### Computed band gap and formation energy of crystals that contain aluminium

For 14 crystals that contain aluminium, band gap and formation energy were computed with revPBE, using the unnamed code, and are collected below. The column for mean atomic mass is fixed by each formula and was not calculated.

```
crystal,band gap (eV),mean atomic mass (u),formation energy (eV/atom)
AlSbO3 (cubic perovskite),1.16,39,-1.6396
ScAlO3 (cubic perovskite),1.44,24,-2.6465
Ba2TaAlO6 (Fm-3m),3.64,58,-2.8144
Li3AlGa2O6 (C2/m),4.14,24,-2.0500
Al3As2P (Cmc2_1),1.89,44,-0.5385
BaTaAlPbO6 (F-43m),3.38,65,-2.4227
AlRuO3 (cubic perovskite),0.00,35,-0.9144
NbAlMo (P3m1),0.00,72,-0.1709
AlBiO3 (cubic perovskite),1.50,57,-1.8015
NbAl2Ir (I-4m2),0.00,85,-0.4756
Li3Al2GaO6 (C2/m),4.83,20,-2.2970
NbAl2Pt (I-4m2),0.00,85,-0.5339
NbAl2Ni (I-4m2),0.00,51,-0.2747
NbAl2Co (I-4m2),0.00,51,-0.2233
```

Mean band gap: 0.00 eV for the 5 crystals that contain niobium, 2.44 eV for all others. There is a general tendency for a larger band gap to come with a lower formation energy. An exception is Li3AlGa2O6 against ScAlO3. Its band gap is larger (4.14 eV against 1.44 eV), yet its formation energy is higher (-2.0500 eV/atom against -2.6465 eV/atom). Also off the trend are Al3As2P and AlSbO3. The band gap of Al3As2P is larger (1.89 eV against 1.16 eV), while its formation energy is higher than that of AlSbO3 (-0.5385 eV/atom against -1.6396 eV/atom).